## Defect formation energy, outward shift of the neighbours, maximum gap near the Fermi level and maximum shift of a host atom of carbon vacancies in crystals that contain carbon

I calculated defect formation energy, outward shift of the neighbours, maximum gap near the Fermi level and maximum shift of a host atom for 8 carbon vacancies in crystals that contain carbon with r2SCAN, using the unnamed code. The results are collected in the table below.

| crystal | crystal structure | defect | defect formation energy (eV) | mean outward shift of neighbours (Å) | max. gap near the Fermi level (eV) | max. shift of a host atom (Å) |
|---|---|---|---|---|---|---|
| SiC | P6_3mc | C vacancy (site 1 of 2), cell of 71 atoms | 4.6 | -0.01 | 1.425 | 0.0 |
| BC2N | P222_1 | C vacancy (next to 2 C and 2 N), −0.8% biaxial strain in the (010) plane, cell of 63 atoms | 4.9 | 0.15 | 1.702 | 0.2 |
| B4C | R-3m | C vacancy (2-fold site), cell of 59 atoms | 0.4 | 0.28 | 0.430 | 0.3 |
| HgSnCO | R3m | C vacancy, cell of 63 atoms | 0.3 | -0.03 | 0.237 | 0.2 |
| CsCuC2 | P4_2/mmc | C vacancy, cell of 31 atoms | 3.9 | -0.60 | 1.479 | 0.6 |
| C | diamond | C vacancy, cell of 53 atoms | 6.4 | 0.12 | 2.195 | 0.1 |
| ZrSiC2 | P3m1 | C vacancy (next to 1 Si and 3 Zr), cell of 31 atoms | 1.5 | -0.09 | 0.590 | 0.1 |
| SiSn3C4 | P-43m | C vacancy, cell of 31 atoms | 2.0 | -0.05 | 1.170 | 0.1 |

I see no clear relation between the outward shift of the neighbours and the defect formation energy in this table.